What follows is a table of change in volume per atom and maximum gap near the Fermi level for 13 tantalum-doped crystals, all of it calculated with PBEsol in VASP.

```
crystal    crystal structure                      defect  change in volume (%)  max. gap near the Fermi level (eV)
NbAlO4                  C2/m  Ta-doped, cell of 36 atoms                 0.079                                3.59
WMoO6                   Cmcm  Ta-doped, cell of 32 atoms                 0.745                                0.52
ZnO                 wurtzite  Ta-doped, cell of 36 atoms                 4.529                                0.61
Zr3HfO8                I-42m  Ta-doped, cell of 24 atoms                -0.599                                3.86
LiNbO3                   R3c  Ta-doped, cell of 40 atoms                 0.013                                3.48
NbGaO4                  P2/c  Ta-doped, cell of 48 atoms                 0.075                                3.11
LiNbZnO4              P4_322  Ta-doped, cell of 28 atoms                 0.150                                2.95
VFeBi           half-Heusler  Ta-doped, cell of 24 atoms                 1.110                                0.29
LiPb2BiO6                 R3  Ta-doped, cell of 30 atoms                -0.003                                0.80
SrTiO3      cubic perovskite  Ta-doped, cell of 40 atoms                 1.415                                1.98
HfO2                P4_2/nmc  Ta-doped, cell of 24 atoms                -0.447                                3.89
Nb2O5                   C2/m  Ta-doped, cell of 28 atoms                -0.069                                2.10
ZrO2                P4_2/nmc  Ta-doped, cell of 24 atoms                -0.716                                3.83
```

As a rule of thumb, the maximum gap near the Fermi level and the change in volume per atom pull in opposite directions here: where the maximum gap near the Fermi level is larger, the change in volume per atom tends to be smaller. The rule does not hold for Ta-doped NbAlO4 compared with Ta-doped Nb2O5. Its maximum gap near the Fermi level is larger (3.59 eV versus 2.10 eV), but its change in volume per atom is larger (0.079 % versus -0.069 %). Ta-doped LiNbZnO4 and Ta-doped LiPb2BiO6 also go against the trend. With 2.95 eV, the maximum gap near the Fermi level of Ta-doped LiNbZnO4 is larger than the 0.80 eV of Ta-doped LiPb2BiO6, but its change in volume per atom is larger, at 0.150 % compared with -0.003 %. The changes in volume per atom range from -0.716 % for Ta-doped ZrO2 up to 4.529 % for Ta-doped ZnO.